The values of change in volume per atom and distance to the site's neighbours in the table come from GFN1-xTB calculations in tblite 0.8.0 on 17 point defects in crystals that contain phosphorus.

```
crystal	crystal structure	defect	change in volume (%)	mean distance to neighbours (Å)
In6SbAs2P3	P31m	S-doped, cell of 36 atoms	0.396	2.6132
In4As3P	P-42m	S-doped, +1.6% biaxial strain in the (001) plane, cell of 32 atoms	0.545	2.6194
Al3Ga2AsP4	R3m	Zn-doped, cell of 30 atoms	0.699	2.5450
AlP	wurtzite	12.5% Sn	-0.279	2.6412
Al2InP3	Cmc2_1	Sn-doped, cell of 36 atoms	-1.398	2.6489
In4AsP3	P-43m	Se-doped, cell of 32 atoms	1.010	2.6854
Ga3As2P	P3m1	Se-doped, +0.5% biaxial strain in the (0001) plane, cell of 24 atoms	2.332	2.5791
Al4Ga2AsP5	Cm	Sn-doped, cell of 36 atoms	0.347	2.6429
In2AsP	Cm	8.33% Sn	-0.520	2.5650
Al2GaInP4	P-4m2	12.5% Bi	6.585	2.6437
Al5GaAs3P2N	Cm	Sb-doped, cell of 36 atoms	0.757	2.5535
AlGa2As2P	Cm	25% Cd, −1% biaxial strain in the (001) plane	2.096	2.7155
BP	wurtzite	Ge-doped, cell of 36 atoms	1.153	2.0573
GaAlP2	R3m	25% Ge	1.381	2.5225
AlGa5As5P	P3m1	6.67% Te	2.580	2.7082
AlInP2	P3m1	Sn-doped, cell of 32 atoms	-0.109	2.6024
GaIn4As3P2	R3m	16.7% Te	2.738	2.8443
```

The distance to the site's neighbours does not follow the change in volume per atom in any clear way here. The table places GaIn4As3P2 with 16.7% Te at the top in distance to the site's neighbours, with 2.8443 Å, and Ge-doped BP at the bottom, with 2.0573 Å.